Indium-doped crystals: substitution energy and distance to the site's neighbours

The substitution energy and distance to the site's neighbours of 15 indium-doped crystals are given in the table below. None of these values is measured: each was calculated with PBE in VASP 6.6.1.

```
crystal,crystal structure,defect,substitution energy (eV),mean distance to neighbours (Å)
Si2GeO6,C2,"In-doped, cell of 36 atoms",6.96,2.03
VO2,P4_2/mnm,"In-doped, cell of 24 atoms",3.05,2.15
ZnGeO3,R-3,"In-doped, cell of 40 atoms",2.60,2.16
GaFeO3,R32,"In-doped, cell of 40 atoms",0.93,2.17
TaSiC2,P3m1,"In-doped, +1.5% biaxial strain in the (0001) plane, cell of 32 atoms",2.12,2.21
Ba2SnO4,Pbam,"In-doped, cell of 28 atoms",1.89,2.30
SrZnPdSi2,I-4m2,"In-doped, cell of 25 atoms",0.46,2.67
CaLu2S4,spinel,"In-doped, cell of 28 atoms",3.50,2.67
CdSe,zinc blende,"In-doped, cell of 32 atoms",0.61,2.75
PdIr2,I4/mmm,"In-doped, cell of 27 atoms",-0.14,2.78
PdPt3Si2,C222,"In-doped, cell of 24 atoms",2.46,2.79
Cd3Se2S,P-3m1,"In-doped, cell of 24 atoms",-0.28,2.84
KHgSb,P-6m2,"In-doped, cell of 24 atoms",0.50,2.84
ScAuGe,P6_3mc,"In-doped, cell of 36 atoms",2.09,2.87
KAgMo2C2,P-6m2,"In-doped, cell of 24 atoms",-0.97,3.10
```

The data suggest that the substitution energy tends to decrease as the distance to the site's neighbours increases, even if not every crystal follows this. In-doped ScAuGe goes against this. Its distance to the site's neighbours is larger than that of In-doped SrZnPdSi2 (2.87 Å against 2.67 Å), yet its substitution energy is higher (2.09 eV against 0.46 eV).

A further exception is found with In-doped PdPt3Si2 and In-doped GaFeO3. Here In-doped PdPt3Si2 has the larger distance to the site's neighbours (2.79 Å against 2.17 Å), yet its substitution energy is higher than that of In-doped GaFeO3 (2.46 eV against 0.93 eV). The 3 crystals that contain germanium have a mean substitution energy of 3.88 eV, whereas the others have a mean of 1.18 eV. The substitution energy ranges from -0.97 eV for In-doped KAgMo2C2 up to 6.96 eV for In-doped Si2GeO6.

Each defect is neutral, and its energy is calculated for atoms exchanged with the pure elements.